**Crystals that contain germanium: effective hole masses**

For 9 crystals that contain germanium, effective hole masses were calculated with LAK using VASP. The results are listed below. Before the calculations, each structure was relaxed with rev-vdW-DF2. The mean atomic mass is not a calculated result. It follows from the formula.

```json
[
  {"crystal": "MgGeO2 (P4mm)", "mean atomic mass (u)": 32, "hole mass (mₑ)": 1.614},
  {"crystal": "GePbO2 (P4mm)", "mean atomic mass (u)": 78, "hole mass (mₑ)": 1.566},
  {"crystal": "GeBi2Te2Se2 (R3m)", "mean atomic mass (u)": 129, "hole mass (mₑ)": 0.745},
  {"crystal": "Sc4GeTe7 (P-3m1)", "mean atomic mass (u)": 95, "hole mass (mₑ)": 0.409},
  {"crystal": "Ge8Se7S (Pm)", "mean atomic mass (u)": 73, "hole mass (mₑ)": 0.372},
  {"crystal": "GeSb2S4 (R3m)", "mean atomic mass (u)": 63, "hole mass (mₑ)": 0.362},
  {"crystal": "GeSb2Te2Se2 (R3m)", "mean atomic mass (u)": 104, "hole mass (mₑ)": 0.353},
  {"crystal": "Ge2SeS (Pmn2_1)", "mean atomic mass (u)": 64, "hole mass (mₑ)": 0.307},
  {"crystal": "GePbSeS (Pm)", "mean atomic mass (u)": 98, "hole mass (mₑ)": 0.246}
]
```

Of all entries, MgGeO2 shows the largest effective hole mass and GePbSeS the smallest: 1.614 mₑ against 0.246 mₑ. Across these crystals, mean atomic mass and effective hole mass vary without a clear connection. The 4 crystals that contain sulfur have a mean effective hole mass of 0.322 mₑ. The others average 0.937 mₑ.